Table of mean nearest-neighbour distance, surface energy and work function for films with (111) faces

Calculated data: mean nearest-neighbour distance, surface energy and work function of 9 films with (111) faces. Method: PBEsol. Program: VASP.

| crystal | crystal structure | film | mean nearest-neighbour distance (Å) | surface energy (J/m²) | work function (eV) |
|---|---|---|---|---|---|
| MnPt3(111) | Cu3Au type | 8.9 Å | 2.696 | 2.0 | 5.33 |
| ZnPt3(111) | Cu3Au type | 8.9 Å | 2.704 | 1.7 | 5.29 |
| Co(111) | fcc | 6.0 Å | 2.424 | 2.5 | 5.17 |
| FeNi3(111) | Cu3Au type | 6.0 Å | 2.436 | 2.4 | 5.17 |
| NiAg3(111) | Cu3Au type | 6.8 Å | 2.708 | 1.2 | 4.83 |
| Cd3Au(111) | Cu3Au type | 7.4 Å | 2.971 | 0.5 | 4.44 |
| Al2Pt(111) | antifluorite | 3.4 Å | 2.474 | 1.3 | 4.25 |
| Mg3Pd(111) | Cu3Au type | 12.0 Å | 2.838 | 0.9 | 4.07 |
| Mg3Sn(111) | Cu3Au type | 7.7 Å | 3.119 | 0.6 | 3.85 |

MnPt3(111) has the largest work function in the table, 5.33 eV. Mg3Sn(111) has the smallest work function, 3.85 eV. The work function follows the surface energy in most cases. A higher surface energy tends to mean a larger work function. Compare Co(111) with MnPt3(111). Co(111) has the higher surface energy (2.5 J/m² against 2.0 J/m²), but its work function is smaller (5.17 eV against 5.33 eV). A further case runs against the trend. Mg3Pd(111) has a higher surface energy than Cd3Au(111) (0.9 J/m² and 0.5 J/m²). Even so, the work function of Mg3Pd(111) is smaller than that of Cd3Au(111) (4.07 eV and 4.44 eV).